### Crystals that contain oxygen compared by band gaps

Using VASP and LAK, the band gaps were calculated for 10 crystals that contain oxygen, as listed in the table below. The structures used here come from an earlier relaxation with PBEsol. Unlike the other columns, the mean atomic mass is not computed but simply read off from the formula.

| crystal | structure | mean atomic mass (u) | band gap (eV) |
|---|---|---|---|
| InSi2PO8 | I-4m2 | 27.5 | 0.534 |
| TaNbO5 | I4mm | 50.6 | 1.916 |
| Ba3Zr2O7 | I4/mmm | 58.9 | 3.869 |
| NaLaSn2O6 | P4/mmm | 49.5 | 2.868 |
| CaMoO3 | Cmcm | 36.8 | 0.000 |
| La3YO6 | P3m1 | 60.2 | 4.449 |
| BiVO4 | P2/m | 54.0 | 0.147 |
| VWO5 | I4mm | 45.0 | 0.000 |
| CsInO2 | P6_3/mmc | 69.9 | 3.003 |
| Na2TaNbO6 | P4/mmm | 41.6 | 2.300 |

As a rule, the band gap and the mean atomic mass go up together here, though not in every case. Na2TaNbO6 does not fit this tendency. Its band gap is larger than that of BiVO4 (2.300 eV against 0.147 eV), yet its mean atomic mass is lower (41.6 u against 54.0 u).